Each row gives electron affinity, ionisation energy and minimum direct gap for one of 11 sheets that contain chlorine. The numbers were calculated with r2SCAN+rVV10, using VASP 6.6.1. The crystal structures were relaxed beforehand with PBE+D3(BJ).

| crystal | form | electron affinity (eV) | ionisation energy (eV) | minimum direct gap (eV) |
|---|---|---|---|---|
| HfNCl | single layer | 3.8 | 6.4 | 2.6 |
| LiBiCl4 | 2 layers | 4.5 | 7.7 | 3.5 |
| AlCl3 | 2 layers | 2.2 | 8.2 | 6.1 |
| Mg2BrCl3 | single layer | 1.8 | 8.2 | 6.5 |
| MgCl2 | 2 layers | 1.8 | 8.6 | 6.8 |
| ZrHfN2Cl2 | 2 layers | 4.6 | 6.8 | 2.6 |
| MgCdCl4 | single layer | 3.4 | 8.3 | 4.9 |
| CdCl2 | single layer | 3.8 | 8.4 | 4.6 |
| ScCl3 | 4 layers | 4.2 | 8.4 | 4.3 |
| ZnCl2 | 2 layers | 3.1 | 8.2 | 5.1 |
| LiGaCl4 | 2 layers | 4.4 | 8.1 | 3.8 |

On the whole, the electron affinity is smaller in crystals whose minimum direct gap is larger. LiGaCl4 and HfNCl go against this tendency. LiGaCl4 has the larger minimum direct gap (3.8 eV against 2.6 eV), but its electron affinity is larger (4.4 eV against 3.8 eV). Averaged over the 3 crystals that contain magnesium, the minimum direct gap is 6.1 eV. For the rest it is 4.1 eV.